Calculated with HSE06 in the unnamed code, the gap between filled and empty levels, maximum atomic spin moment and change in volume per atom of 8 chlorine-doped crystals are collected in the table below.

```
crystal     crystal structure                      defect  gap between filled and empty levels (eV)  max. spin moment of an atom (μB)  change in volume (%)
Ba2LaRuO6                 P-1  Cl-doped, cell of 40 atoms                                      1.04                             1.849                  1.92
CaTiGeO5                 C2/c  Cl-doped, cell of 32 atoms                                      1.70                             0.743                  3.95
BaLa2PdO5              P4/mbm  Cl-doped, cell of 36 atoms                                      2.32                             0.677                  3.82
MgCu2SiSe4             Pmn2_1  Cl-doped, cell of 32 atoms                                      1.18                             0.289                  1.16
Mg2GaCuSe4              I-42m  Cl-doped, cell of 40 atoms                                      0.66                             0.273                  1.12
SiN2                     Pa-3  Cl-doped, cell of 48 atoms                                      1.06                             0.264                  2.30
ZnAg2GeSe4                I-4  Cl-doped, cell of 32 atoms                                      0.64                             0.233                  1.08
BeAg2SnSe4                I-4  Cl-doped, cell of 32 atoms                                      0.69                             0.209                  1.11
```

The table shows a tendency for a larger change in volume per atom to go along with a larger maximum atomic spin moment. Against the tendency, Cl-doped BaLa2PdO5 has a larger change in volume per atom than Cl-doped Ba2LaRuO6 (3.82 % against 1.92 %) and still a maximum atomic spin moment that is smaller, 0.677 μB against 1.849 μB. The comparison of Cl-doped SiN2 with Cl-doped MgCu2SiSe4 gives one more exception. Here Cl-doped SiN2 shows the larger change in volume per atom, 2.30 % against 1.16 %, whereas its maximum atomic spin moment of 0.264 μB is smaller than the value of 0.289 μB for Cl-doped MgCu2SiSe4. The 3 crystals that contain oxygen have a mean maximum atomic spin moment of 1.090 μB, the others one of 0.254 μB.